This table lists Young's modulus and Poisson's ratio for 11 crystals of three elements. All values were calculated with PBEsol in VASP.

```
crystal   structure  Young's modulus (GPa)  Poisson's ratio
B6SbP5         P31m                 333.43           0.1456
YGa3N4        P-43m                 149.97           0.3420
Al5As4P         I-4                 103.18           0.2710
Zn2GeO4       I-42d                 101.59           0.3506
Zn3BeSe4      P-43m                  85.86           0.2908
BeMoO4        F-43m                  73.70           0.3550
Cd3PbTe4      Pm-3m                  62.07           0.3032
CaPbTe2      P4/mmm                  59.74           0.2661
TlAgO2         R-3m                  54.74           0.4110
Tl2SnF6       Fm-3m                  16.08           0.3695
In3IBr2       P-6m2                  12.86           0.3839
```

Crystals with a higher Poisson's ratio mostly have a lower Young's modulus. YGa3N4 and CaPbTe2 run against this tendency. The Poisson's ratio of YGa3N4 is higher, at 0.3420 against 0.2661. Yet its Young's modulus is higher, at 149.97 GPa against 59.74 GPa. The Poisson's ratio ranges from 0.1456 for B6SbP5 to 0.4110 for TlAgO2.